We calculated the band gaps of 11 crystals that contain cadmium with HSE06, using VASP, and collected the results in the table below. Relaxation of the structures was done separately, with r2SCAN. The mean atomic mass is set by the formula alone, not by the calculations.

```
crystal      structure  mean atomic mass (u)  band gap (eV)
CdAu2GeTe4       I-42m                 136.2            0.0
Cd6TeSeS4           Cm                  84.1            0.0
CdCu2SnTe4         I-4                 108.6            0.6
Zn2CdHg3Te6         Cm                 134.2            0.8
ZnCdHgTe3         P3m1                 126.9            0.9
BaCd3O4           Cmmm                  67.3            0.9
ZnCd2Te3          P3m1                 112.2            1.6
Zn5CdO6           P3m1                  44.6            1.7
Cd2SeS           P-4m2                  84.0            1.8
MgCdO2           I-42d                  42.2            2.7
Be4CdSe2S3         R3m                  40.3            3.1
```

Cd6TeSeS4 and Cd2SeS have nearly the same mean atomic mass (84.1 u and 84.0 u) but clearly different band gap (0.0 eV and 1.8 eV). As a rule, a higher mean atomic mass comes with a smaller band gap here, with some exceptions. ZnCdHgTe3 and Cd6TeSeS4 run the other way. The mean atomic mass of ZnCdHgTe3, at 126.9 u, is higher than the 84.1 u of Cd6TeSeS4, yet the band gap of ZnCdHgTe3 is larger, at 0.9 eV against 0.0 eV. The 6 crystals that contain tellurium have a mean band gap of 0.7 eV, the rest one of 2.0 eV.